Computed values of lattice parameter a and elastic constant C12, crystals with the zinc-blende structure

This table holds the calculated lattice parameter a and elastic constant C12 of 13 crystals with the zinc-blende structure. The calculations were done in CP2K at the LDA level. Unlike the other columns, the mean atomic mass is simply worked out from the formula.

| crystal | mean atomic mass (u) | a (Å) | C12 (GPa) |
|---|---|---|---|
| InSb | 118.29 | 6.463 | 36.5 |
| GaBi | 139.35 | 6.255 | 34.9 |
| InGe | 93.72 | 6.053 | 49.6 |
| CdSe | 95.69 | 6.039 | 49.7 |
| CdS | 72.23 | 5.801 | 57.5 |
| ZnSe | 72.18 | 5.589 | 58.5 |
| GaP | 50.35 | 5.403 | 63.5 |
| SnC | 65.36 | 4.958 | 99.1 |
| ScN | 29.48 | 4.803 | 143.7 |
| BAs | 42.87 | 4.731 | 70.8 |
| TiC | 29.94 | 4.640 | 177.8 |
| BP | 20.89 | 4.490 | 79.2 |
| AlN | 20.49 | 4.333 | 156.2 |

Crystals with a larger lattice parameter a mostly have a lower elastic constant C12. An exception: SnC has a lattice parameter a of 4.958 Å and BAs one of 4.731 Å, so the lattice parameter a of SnC is larger. Even so, the elastic constant C12 of SnC (99.1 GPa) is higher than that of BAs (70.8 GPa). Compare ScN with BP as well: with 4.803 Å against 4.490 Å, ScN has the larger lattice parameter a, but with 143.7 GPa against 79.2 GPa, its elastic constant C12 is higher. Looking at the elastic constant C12 column, the values range from 34.9 GPa for GaBi up to 177.8 GPa for TiC.